### Table of heat capacity at 300 K, Debye temperature and entropy at 298 K for crystals of space group Cm

The table lists the heat capacity at 300 K, Debye temperature and entropy at 298 K of 9 crystals of space group Cm, as calculated with PBEsol in VASP 6.6.1.

| crystal | isobaric heat capacity at 300 K (J/(K·mol of atoms)) | elastic Debye temperature (K) | entropy at 298 K (J/(K·mol of atoms)) |
|---|---|---|---|
| Cd4Te3Se | 24.32 | 160.9 | 46.9 |
| MgCdTe2 | 23.94 | 164.6 | 43.6 |
| Cd2TeSe | 24.25 | 165.9 | 45.8 |
| Cd2TeS | 23.88 | 176.4 | 42.7 |
| Na2In2SeS3 | 24.20 | 307.4 | 34.6 |
| Zn3CdO4 | 20.53 | 322.5 | 24.7 |
| NbAsP | 22.39 | 512.2 | 24.7 |
| ScGa3N4 | 18.23 | 542.5 | 17.2 |
| Al2GaPN2 | 18.38 | 639.9 | 16.6 |

The highest Debye temperature in the table is found for Al2GaPN2 (639.9 K), the lowest for Cd4Te3Se (160.9 K). A tendency can be seen for the Debye temperature to be lower in crystals whose entropy at 298 K is higher. An exception is found for Cd2TeSe and MgCdTe2: the entropy at 298 K of Cd2TeSe is higher (45.8 J/(K·mol of atoms) against 43.6 J/(K·mol of atoms)), yet its Debye temperature is higher (165.9 K against 164.6 K).